Computed mean nearest-neighbour distance and density of states near the Fermi level for films that contain gold

The mean nearest-neighbour distance and density of states near the Fermi level in this table rest on calculations with PBEsol in SIESTA and cover 13 films that contain gold.

| crystal | crystal structure | film | mean nearest-neighbour distance (Å) | DOS within 0.2 eV of the Fermi level (states/eV per atom) |
|---|---|---|---|---|
| Li2Au2SnSb(10-10) | – | 8 Å, Sb at the surface | 2.76 | 0.263 |
| Li2ZnAu2Sn(10-10) | – | 8 Å, Zn at the surface | 2.74 | 0.309 |
| LiAuSn(10-10) | – | 8 Å, Sn at the surface | 2.82 | 0.311 |
| Mg3Au(0001) | – | 13 Å, Mg at the surface | 2.76 | 0.345 |
| In2CuAu3(110) | – | 8 Å, In at the surface | 2.77 | 0.386 |
| CuAuSn2(10-10) | P-3m1 | 14.7 Å | 2.65 | 0.448 |
| AuSn2Pb2(100) | Aea2 | 13.9 Å | 2.85 | 0.471 |
| Ni4Au2SnBi(110) | – | 9 Å, Bi at the surface | 2.59 | 0.659 |
| Ni2AuSn(110) | – | 9 Å, Sn at the surface | 2.61 | 0.664 |
| Ni4Au2SnSb(110) | – | 9 Å, Sb at the surface | 2.59 | 0.668 |
| La2ZnAu3(110) | – | 8 Å, Zn at the surface | 2.79 | 0.720 |
| Nb3Au2(001) | I4/mmm | 22.7 Å | 2.82 | 0.770 |
| La2InAu3(110) | – | 8 Å, In at the surface | 2.88 | 0.907 |

Knowing the density of states near the Fermi level of a crystal here says little about its mean nearest-neighbour distance.